The following table covers 6 crystals of space group P-6m2 and gives their formation energy, bulk modulus, maximum zone-centre phonon frequency without LO shift and minimum optical phonon frequency as calculated with PBEsol in VASP.

<table>
<tr><th>crystal</th><th>formation energy (eV/atom)</th><th>bulk modulus (GPa)</th><th>max. phonon at Γ, no LO shift (cm⁻¹)</th><th>min. optical phonon at Γ (cm⁻¹)</th></tr>
<tr><td>TaMoC2</td><td>-0.241</td><td>339.6</td><td>730.8</td><td>160.17</td></tr>
<tr><td>HfAlC2</td><td>0.003</td><td>170.5</td><td>662.4</td><td>199.51</td></tr>
<tr><td>CaLiAs</td><td>-0.917</td><td>45.1</td><td>457.6</td><td>103.15</td></tr>
<tr><td>Ni7Si4</td><td>-0.551</td><td>207.2</td><td>433.3</td><td>66.01</td></tr>
<tr><td>KSr2AsBr2</td><td>-1.617</td><td>25.4</td><td>186.8</td><td>44.38</td></tr>
<tr><td>K2ZnCdBi2</td><td>-0.246</td><td>21.5</td><td>163.0</td><td>-27.44</td></tr>
</table>

At 339.6 GPa, the bulk modulus of TaMoC2 is the highest in the set. K2ZnCdBi2 has the lowest, 21.5 GPa. Crystals with a higher bulk modulus mostly have a higher maximum zone-centre phonon frequency without LO shift as well. Ni7Si4 and HfAlC2 go the other way. Ni7Si4 has the higher bulk modulus, 207.2 GPa against 170.5 GPa, and still its maximum zone-centre phonon frequency without LO shift is lower, 433.3 cm⁻¹ against 662.4 cm⁻¹.

The table lists imaginary phonon frequencies as negative values. Any such value shows that the structure is unstable in the form given here.